**Computed effective electron mass and minimum direct gap of crystals that contain copper**

The table lists the effective electron mass and minimum direct gap of 6 crystals that contain copper, calculated with r2SCAN+rVV10 in VASP 6.6.1. Prior to these calculations, the structures were relaxed with PBE.

```
crystal    structure  electron mass (mₑ)  minimum direct gap (eV)
SrScCuS3        Cmcm               0.758                    1.342
GaInCu2O4      P-3m1               0.456                    1.235
SrLuCuS3        Cmcm               0.584                    1.742
YCuO2       P6_3/mmc               0.752                    3.003
LiCuCl2       P4/mmm               0.314                    2.176
AlInCu2O4       P2/m               0.549                    1.327
```

The minimum direct gap ranged from 1.235 eV for GaInCu2O4 to 3.003 eV for YCuO2. The values gave no indication of a clear link between the effective electron mass and the minimum direct gap. For SrScCuS3 and YCuO2, the effective electron mass was almost equal (0.758 mₑ against 0.752 mₑ), whereas the minimum direct gap differed clearly (1.342 eV against 3.003 eV).